Point defects in crystals that contain silver and their calculated outward shift of the neighbours, defect formation energy and maximum shift of a host atom

Calculations with PET-OMat-S+D3(BJ) in UPET 0.3.1 have given us the outward shift of the neighbours, defect formation energy and maximum shift of a host atom of 14 point defects in crystals that contain silver, which are set out in the table below.

```
crystal       crystal structure                                                defect  mean outward shift of neighbours (Å)  defect formation energy (eV)  max. shift of a host atom (Å)
MgAg2GeTe4                I-42m                   Ge-on-Mg antisite, cell of 32 atoms                                   0.0                          1.89                          0.026
AgBr                  rock salt                          Ag vacancy, cell of 31 atoms                                   0.0                          0.09                          0.045
NaAgO                    I4/mmm                   Ag-on-Na antisite, cell of 36 atoms                                   0.0                          2.44                          0.085
Cs2ScAgCl6                Fm-3m                          Cs vacancy, cell of 29 atoms                                   0.0                          5.02                          0.110
AgGaS2                    I-42d                   Ag-on-Ga antisite, cell of 32 atoms                                   0.1                          2.88                          0.151
Ag4I3Cl                    P3m1            Ag vacancy (site 1 of 4), cell of 31 atoms                                  −0.1                          0.45                          0.184
GaInAg2S4                   I-4            Ag vacancy (site 2 of 2), cell of 31 atoms                                  −0.2                          0.65                          0.217
GaInAg2Se4                  I-4     In-on-Ag antisite (site 2 of 2), cell of 32 atoms                                   0.1                          0.52                          0.226
In2Ag2AsBr               Pmn2_1  In vacancy (next to 2 Ag and 2 As), cell of 23 atoms                                  −0.2                          0.64                          0.286
AgHgAsS3                     Cc                          Hg vacancy, cell of 35 atoms                                  −0.1                          1.50                          0.303
CuAgHgSnTe4                 I-4                          Hg vacancy, cell of 31 atoms                                  −0.3                          0.92                          0.345
InAgI4                     P2/m   I vacancy (next to 1 Ag and 2 In), cell of 23 atoms                                   0.3                          1.92                          0.355
LiAgAu2I8                   P-1   I vacancy (next to 1 Au and 2 Li), cell of 23 atoms                                   0.2                          1.42                          0.469
Na4Ag4Te2SeS               I4mm                   Se-on-Ag antisite, cell of 24 atoms                                   0.0                          1.03                          0.637
```

- We see no clear relation between the defect formation energy and the maximum shift of a host atom in this table.
- Of all the entries, the Se-on-Ag antisite in Na4Ag4Te2SeS shows the largest maximum shift of a host atom, namely 0.637 Å, and the Ge-on-Mg antisite in MgAg2GeTe4 the smallest, namely 0.026 Å.
- The maximum shift of a host atom of the Ge-on-Mg antisite in MgAg2GeTe4 and of the I vacancy in InAgI4 differs clearly (0.026 Å and 0.355 Å) even though their defect formation energy is nearly identical (1.89 eV and 1.92 eV).

All defects considered here are neutral, with energies given for atoms exchanged with the pure elements.